Below are 14 crystals that contain platinum with their density of states near the Fermi level and bulk modulus. All values come from r2SCAN calculations run in the unnamed code.

| crystal | structure | DOS within 0.2 eV of the Fermi level (states/eV per atom) | bulk modulus (GPa) |
|---|---|---|---|
| HfAu7Pt | Imm2 | 0.45 | 154 |
| PtGe2 | Pnnm | 0.35 | 128 |
| CoPt3 | Cu3Au type | 0.75 | 244 |
| PtIr3 | Cu3Au type | 1.21 | 350 |
| Al2Pt | antifluorite | 0.37 | 142 |
| CoPtSi | half-Heusler | 0.44 | 221 |
| Zn3Pt2 | P6_3/mmc | 0.33 | 123 |
| AuPt | P4/mmm | 0.68 | 208 |
| Mn4Co3Pt | P4/mmm | 0.66 | 195 |
| PtRuW2 | Pmm2 | 0.72 | 322 |
| Pt5Rh3 | I4/mmm | 1.71 | 276 |
| PtIrW2 | Pmm2 | 0.45 | 341 |
| Nb3AgPtW3 | Pmmm | 0.92 | 235 |
| Ti3Co4Pt | R-3m | 0.68 | 216 |

The bulk modulus mostly follows the density of states near the Fermi level. A crystal whose density of states near the Fermi level is higher usually also has a higher bulk modulus. Nb3AgPtW3 goes against this tendency. Its density of states near the Fermi level is higher than that of PtIrW2 (0.92 states/eV per atom against 0.45 states/eV per atom), yet its bulk modulus is lower (235 GPa against 341 GPa). At the two ends of the density of states near the Fermi level range are Pt5Rh3, with 1.71 states/eV per atom, and Zn3Pt2, with 0.33 states/eV per atom.